For 8 oxygen-doped crystals I computed the density of states near the Fermi level, distance to the site's neighbours and substitution energy with PBE in the unnamed code, and the results are collected in the table below.

| crystal | crystal structure | defect | DOS within 0.4 eV of the Fermi level (states/eV per atom) | mean distance to neighbours (Å) | substitution energy (eV) |
|---|---|---|---|---|---|
| TaWN2 | Pmm2 | O-doped, cell of 24 atoms | 0.44 | 2.2689 | -0.036 |
| AlW2N | P6_3/mmc | O-doped, cell of 32 atoms | 0.58 | 2.2479 | -0.543 |
| Nb4PC2S | P-6m2 | O-doped, +2.4% biaxial strain in the (0001) plane, cell of 32 atoms | 0.44 | 2.4430 | -0.978 |
| MoN | P6_3mc | O-doped, cell of 32 atoms | 0.39 | 2.2459 | -1.205 |
| ZrTiN2 | R-3m | O-doped, cell of 32 atoms | 0.38 | 2.2929 | -1.641 |
| Zr6CN3 | R3 | O-doped, cell of 30 atoms | 0.52 | 2.3259 | -1.970 |
| In2AsN | R3m | O-doped, −2% biaxial strain in the (0001) plane, cell of 28 atoms | 0.25 | 2.3397 | -2.373 |
| La2PN | R-3m | O-doped, +1% biaxial strain in the (0001) plane, cell of 28 atoms | 0.14 | 2.7754 | -3.668 |

- As a rough rule in this table, the substitution energy is higher for crystals whose density of states near the Fermi level is higher, although not every pair follows it.
- The trend breaks for O-doped Zr6CN3 relative to O-doped MoN, where a higher density of states near the Fermi level (0.52 states/eV per atom rather than 0.39 states/eV per atom) comes with a substitution energy that is lower, namely -1.970 eV rather than -1.205 eV.
- Of all the entries, O-doped AlW2N shows the highest density of states near the Fermi level (0.58 states/eV per atom) and O-doped La2PN the lowest (0.14 states/eV per atom).

The defects are neutral, and their energies refer to atoms exchanged with the pure elements.